## Computed mean nearest-neighbour distance, formation energy, density and density of states near the Fermi level of crystals of space group F-43m that contain tin

The table below lists the mean nearest-neighbour distance, formation energy, density and density of states near the Fermi level of 13 crystals of space group F-43m that contain tin, calculated with r2SCAN in GPAW.

```
crystal	mean nearest-neighbour distance (Å)	formation energy (eV/atom)	density (g/cm³)	DOS within 0.2 eV of the Fermi level (states/eV per atom)
Ni2AuSn	2.682	0.11	12.1	0.584
Ag2HgSn	3.014	0.18	10.5	0.396
LiAgPtSn	2.794	-0.42	10.6	0.302
LiZnPtSn	2.742	-0.52	10.1	0.252
Ag2AuSn	2.919	0.00	11.5	0.227
Na2HgSn	3.137	-0.26	6.4	0.111
InAuPdSn	2.965	-0.01	11.1	0.511
Ni2CuSn	2.568	-0.01	9.5	0.533
Au5Sn	2.926	0.12	15.2	0.517
LiMgPtSn	2.793	-0.70	8.5	0.258
Li2AuSn	2.812	-0.55	8.0	0.246
LiMgPdSn	2.801	-0.59	6.3	0.258
LiCdPtSn	2.836	-0.49	10.2	0.262
```

Of all crystals in the table, Ag2HgSn has the highest formation energy (0.18 eV/atom), and LiMgPtSn has the lowest formation energy (-0.70 eV/atom). On the whole, the formation energy rises with the density: where the density is higher, the formation energy is mostly higher too. LiZnPtSn and Na2HgSn go against this tendency. The density is 10.1 g/cm³ for LiZnPtSn and 6.4 g/cm³ for Na2HgSn, so it is higher for LiZnPtSn, but the formation energy of LiZnPtSn is lower: -0.52 eV/atom compared with -0.26 eV/atom. If you split the table into the 6 crystals that contain lithium and the rest, the mean formation energy is -0.55 eV/atom for the first group and 0.02 eV/atom for the second. Ag2HgSn and LiAgPtSn have nearly the same density (10.5 g/cm³ and 10.6 g/cm³), but their formation energy differs clearly: 0.18 eV/atom against -0.42 eV/atom.